The table lists the density of states near the Fermi level and substitution energy of 8 tungsten-doped crystals, calculated with PBE in VASP.

<table>
<tr><th>crystal</th><th>crystal structure</th><th>defect</th><th>DOS within 0.4 eV of the Fermi level (states/eV per atom)</th><th>substitution energy (eV)</th></tr>
<tr><td>HfTiN2</td><td>Cmmm</td><td>W-doped, cell of 24 atoms</td><td>0.4</td><td>3.45</td></tr>
<tr><td>TiAl2CoPt2</td><td>Amm2</td><td>W-doped, cell of 36 atoms</td><td>0.7</td><td>2.23</td></tr>
<tr><td>Ti5C2N3</td><td>C2/m</td><td>W-doped, cell of 30 atoms</td><td>0.3</td><td>2.03</td></tr>
<tr><td>TaN</td><td>P6_3/mmc</td><td>W-doped, cell of 32 atoms</td><td>0.3</td><td>1.32</td></tr>
<tr><td>Ta2NbN3</td><td>P-6</td><td>W-doped, cell of 36 atoms</td><td>0.2</td><td>2.50</td></tr>
<tr><td>Ti2RuRe</td><td>Heusler</td><td>W-doped, cell of 32 atoms</td><td>0.7</td><td>1.11</td></tr>
<tr><td>TiTaAl4</td><td>Amm2</td><td>W-doped, cell of 36 atoms</td><td>0.5</td><td>0.79</td></tr>
<tr><td>TiGa5Co</td><td>P4/mmm</td><td>W-doped, cell of 28 atoms</td><td>0.5</td><td>2.79</td></tr>
</table>

Averaged over the 4 crystals that contain nitrogen, the density of states near the Fermi level is 0.3 states/eV per atom. The other crystals average 0.6 states/eV per atom. Density of states near the Fermi level and substitution energy show no systematic correlation here. Defects are treated in the neutral charge state. Formation energies are given relative to the pure elements as reservoirs.